Listed below are the maximum atomic spin moment and maximum gap near the Fermi level of 10 point defects in crystals that contain aluminium, as calculated with optB88-vdW in SIESTA 5.4.2. These calculations start from structures that had already been relaxed with PBE.

```
crystal    crystal structure                                      defect  max. spin moment of an atom (μB)  max. gap near the Fermi level (eV)
CaAlF5                  C2/c                Al vacancy, cell of 27 atoms                               0.6                                 5.9
AlN                 wurtzite                Al vacancy, cell of 35 atoms                               0.6                                 3.4
ScAlGa2O6                 R3                  Zn-doped, cell of 40 atoms                               0.1                                 3.4
Al2O3                   R-3c                  Pb-doped, cell of 40 atoms                               0.3                                 3.0
AlBN2                      –            C-doped, sheet, cell of 32 atoms                               0.7                                 2.5
GaAlN2                 P-4m2                 N vacancy, cell of 31 atoms                               0.2                                 2.3
LiAl5S8                F-43m  Al vacancy (6-fold site), cell of 27 atoms                               0.4                                 1.3
AlInP2                   R3m                In vacancy, cell of 27 atoms                               0.6                                 1.3
ScAl2InN4                 Pm                  Ge-doped, cell of 32 atoms                               0.4                                 0.9
AlAs             zinc blende         Al-on-As antisite, cell of 32 atoms                               0.5                                 0.7
```

Knowing the maximum gap near the Fermi level of a crystal here says little about its maximum atomic spin moment. Of all entries, the Al vacancy in CaAlF5 has the largest maximum gap near the Fermi level (5.9 eV) and the Al-on-As antisite in AlAs the smallest (0.7 eV).